Below are the calculated formation energy and band gap of 7 crystals of space group I4/mcm. All values come from LDA calculations in VASP 6.6.1.

```
crystal  formation energy (eV/atom)  band gap (eV)
SrTiO3                      -3.6029           1.94
MgTiO3                      -3.1299           2.10
CaTiO3                      -3.5831           2.35
ZnSnTe2                      0.1061           0.00
InSbSe2                     -0.0948           0.00
NbV4Si3                     -0.5337           0.00
SrSnO3                      -2.6371           2.11
```

Along MgTiO3 2.10 eV, CaTiO3 2.35 eV, SrTiO3 1.94 eV, where a single element moves down its group, the band gap goes up at some steps and down at others. The formation energy and the band gap tend to run in opposite directions: a higher formation energy usually comes with a smaller band gap. SrSnO3 does not follow this tendency: its formation energy is higher than that of SrTiO3 (-2.6371 eV/atom compared with -3.6029 eV/atom), yet its band gap is larger (2.11 eV compared with 1.94 eV). Of the crystals in the table, 4 contain oxygen. Their mean band gap is 2.12 eV, while the others average 0.00 eV.